The following table summarizes calculated outward shift of the neighbours, defect formation energy and maximum shift of a host atom for 6 zirconium vacancies in crystals that contain sulfur. The calculations employed PET-OMat-S+D3(BJ) as implemented in UPET 0.3.1.

```
crystal	crystal structure	defect	mean outward shift of neighbours (Å)	defect formation energy (eV)	max. shift of a host atom (Å)
ZrTiS4	P-3m1	Zr vacancy, +1% biaxial strain in the (0001) plane, cell of 23 atoms	-0.04	8.990	0.05
Zr2SeS3	P-3m1	Zr vacancy (site 2 of 3), cell of 35 atoms	-0.26	7.034	1.08
Zr2TiSe4S2	P3m1	Zr vacancy (next to 3 S and 3 Se), cell of 35 atoms	0.15	6.493	0.99
Zr2HfSe3S3	P3m1	Zr vacancy (site 1 of 2), cell of 35 atoms	0.17	6.490	1.01
ZrHf2Se5S	P3m1	Zr vacancy, cell of 35 atoms	0.18	6.484	1.03
ZrHf2Se3S3	P3m1	Zr vacancy, cell of 35 atoms	0.17	6.426	1.04
```

Crystals with a larger outward shift of the neighbours tend to have a lower defect formation energy. This tendency is not without exceptions. Although the Zr vacancy in ZrTiS4 has the larger outward shift of the neighbours (-0.04 Å against -0.26 Å for the Zr vacancy in Zr2SeS3), its defect formation energy of 8.990 eV is higher than that of the Zr vacancy in Zr2SeS3, 7.034 eV. Averaged over the 3 crystals that contain hafnium, the outward shift of the neighbours is 0.17 Å. The other crystals average -0.05 Å. The outward shift of the neighbours ranges from -0.26 Å for the Zr vacancy in Zr2SeS3 to 0.18 Å for the Zr vacancy in ZrHf2Se5S.